The table lists the elastic constant C33, elastic constant C12 and lattice parameter a of 8 crystals of space group P-4m2. All values were calculated with CHGNet 0.3.0 in the chgnet package.

```
crystal  C33 (GPa)  C12 (GPa)  a (Å)
HgCdSe2         45      35.21   4.41
GaAlSb2         45      38.67   4.39
Hg2SeS          49      38.01   4.33
Cd2SeS          55      41.14   4.31
Mg2SeS          55      42.88   4.15
GaAlAs2         59      47.08   4.07
Zn2SeS          62      21.61   3.95
GaAlP2          85      54.58   3.90
```

Along GaAlP2 85 GPa, GaAlAs2 59 GPa, GaAlSb2 45 GPa, the elastic constant C33 goes down at each step. The series differs in one element, which moves down its group. Crystals with a higher elastic constant C33 tend to have a smaller lattice parameter a.